**Crystals of space group P3m1 that contain germanium: formation energy and lattice parameter a**

The following table covers 10 crystals of space group P3m1 that contain germanium. Their formation energy and lattice parameter a are not measured values but results of r2SCAN+SOC calculations that I carried out with the unnamed plane-wave code.

\begin{tabular}{lrr}
\hline
crystal & formation energy (eV/atom) & a (Å) \\
\hline
Si5GeC6 & -0.234 & 3.1035 \\
Ge2Pb3C & 0.770 & 4.2337 \\
Si11Ge & 0.004 & 3.8615 \\
Ge2Sn3C & 0.487 & 4.0837 \\
Si2Ge5Sn & 0.062 & 4.0368 \\
Si2Ge3C & 0.400 & 3.6947 \\
Ge3Sn2C & 0.413 & 3.9664 \\
Ta2GeC & 0.140 & 3.2309 \\
Ge3Pb2C & 0.576 & 4.0565 \\
Si3Ge2C & 0.318 & 3.6551 \\
\hline
\end{tabular}

As a tendency, the lattice parameter a and the formation energy rise together: the crystals whose lattice parameter a is larger are mostly those whose formation energy is higher. Si2Ge5Sn does not fit this tendency: its lattice parameter a is larger than that of Si2Ge3C (4.0368 Å against 3.6947 Å), yet its formation energy is lower (0.062 eV/atom against 0.400 eV/atom). Of the crystals in the table, 3 contain tin. Their mean lattice parameter a is 4.0290 Å, compared with 3.6908 Å for the remaining ones.